Shear modulus and mean nearest-neighbour distance across crystals of space group Cmcm

The numbers below are calculated, not measured. They give shear modulus and mean nearest-neighbour distance for 10 crystals of space group Cmcm, from SevenNet-l3i5 runs in SevenNet.

| crystal | shear modulus (GPa) | mean nearest-neighbour distance (Å) |
|---|---|---|
| La4BiSb | 15 | 3.35 |
| CaIrS3 | 29 | 2.48 |
| Ti2Co2MoSi3 | 74 | 2.35 |
| Co2Mo3Si3 | 62 | 2.33 |
| YSc2In2N5 | 94 | 2.30 |
| LaRe2SiC | 49 | 2.25 |
| Cu2S | 13 | 2.22 |
| CaHf2O5 | 54 | 2.06 |
| ZnGe2O5 | 61 | 1.88 |
| MgMoO4 | 34 | 1.84 |

The largest mean nearest-neighbour distance in the table belongs to La4BiSb (3.35 Å). The smallest belongs to MgMoO4 (1.84 Å). I see no clear link between shear modulus and mean nearest-neighbour distance in this table.